Calculations with PBEsol in SIESTA 5.4.2 gave the density of states near the Fermi level and work function of the 11 films with (101) faces in this table. Before these calculations, the crystal structures were relaxed with r2SCAN.

| crystal | crystal structure | film | DOS within 0.2 eV of the Fermi level (states/eV per atom) | work function (eV) |
|---|---|---|---|---|
| Ti2N(101) | rutile | 10.2 Å | 0.944 | 2.504 |
| V5S4(101) | I4/m | 11.8 Å | 0.725 | 3.419 |
| Al5Co4Ru(101) | P4/mmm | 11.2 Å | 0.682 | 3.860 |
| BaRu2As2(101) | I4/mmm | 7.8 Å | 0.914 | 3.866 |
| NiPdSn4(101) | P4/mmm | 11.0 Å | 0.506 | 4.155 |
| CoCuSn4(101) | P4/mmm | 10.8 Å | 0.535 | 4.167 |
| TlNi2S2(101) | I4/mmm | 3.6 Å | 0.698 | 4.401 |
| LaNi2As2(101) | I4/mmm | 11.4 Å | 0.745 | 4.413 |
| TiNiSi4(101) | P4/mmm | 9.5 Å | 0.482 | 4.885 |
| VO2(101) | P4_2/mnm | 4.8 Å | 0.235 | 4.948 |
| NiRuSi4(101) | P4/mmm | 6.4 Å | 0.403 | 5.007 |

At 5.007 eV, the work function of NiRuSi4(101) is the largest. At 2.504 eV, that of Ti2N(101) is the smallest. Crystals with a larger work function mostly have a lower density of states near the Fermi level. The tendency does not hold for LaNi2As2(101) against Al5Co4Ru(101). With a work function of 4.413 eV against 3.860 eV, LaNi2As2(101) still has a density of states near the Fermi level of 0.745 states/eV per atom, which is higher than the 0.682 states/eV per atom of Al5Co4Ru(101). The tendency fails for BaRu2As2(101) and V5S4(101) too. With 3.866 eV against 3.419 eV, the work function of BaRu2As2(101) is larger, yet its density of states near the Fermi level, 0.914 states/eV per atom, is higher than the 0.725 states/eV per atom found for V5S4(101). For the 5 crystals that contain nickel, the mean work function is 4.572 eV. For the rest it is 3.794 eV.